### Table of lattice parameter a, Young's modulus and bulk modulus for crystals with the cubic perovskite structure

Below are the lattice parameter a, Young's modulus and bulk modulus of 7 crystals with the cubic perovskite structure, all computed with LDA using CP2K 2026.2.

| crystal | a (Å) | Young's modulus (GPa) | bulk modulus (GPa) |
|---|---|---|---|
| CsCdCl3 | 5.155 | 49 | 41.4 |
| CsBiO3 | 4.334 | 161 | 93.0 |
| RbBiO3 | 4.246 | 176 | 93.6 |
| KBiO3 | 4.202 | 173 | 94.1 |
| AlInO3 | 3.640 | 253 | 203.4 |
| PbTiO3 | 3.884 | 271 | 207.1 |
| YAlO3 | 3.633 | 393 | 228.0 |

Where the bulk modulus is higher, the Young's modulus is usually higher too. Compare KBiO3 and RbBiO3: the bulk modulus of KBiO3 is higher (94.1 GPa against 93.6 GPa), but its Young's modulus is lower (173 GPa against 176 GPa). At 393 GPa, the Young's modulus of YAlO3 is the highest in the table. At 49 GPa, that of CsCdCl3 is the lowest.